Listed here are 8 crystals of space group P-3m1 with their Fermi velocity and density of states near the Fermi level. All values were calculated with LDA (VWN) in FLEUR. With rev-vdW-DF2, the crystal structures had been relaxed prior to the calculations reported here.

| crystal | mean Fermi velocity (×10⁵ m/s) | DOS within 0.2 eV of the Fermi level (states/eV per atom) |
|---|---|---|
| Al2PN | 9.7 | 0.3 |
| CrTe2 | 4.9 | 0.5 |
| In2PN | 6.7 | 0.4 |
| B2SbN | 9.8 | 0.3 |
| Ga2PN | 8.9 | 0.3 |
| FeCl2 | 1.4 | 0.8 |
| P | 6.8 | 0.2 |
| B2PN | 9.7 | 0.3 |

At 0.8 states/eV per atom, the density of states near the Fermi level of FeCl2 is the highest in the table, while P has the lowest, 0.2 states/eV per atom. Crystals with a higher Fermi velocity mostly have a lower density of states near the Fermi level. This does not hold for Al2PN and P. The Fermi velocity of Al2PN is higher (9.7 ×10⁵ m/s against 6.8 ×10⁵ m/s), while its density of states near the Fermi level is higher (0.3 states/eV per atom against 0.2 states/eV per atom). Taking only the 5 crystals that contain phosphorus, the mean density of states near the Fermi level comes to 0.3 states/eV per atom. The remaining crystals give 0.5 states/eV per atom.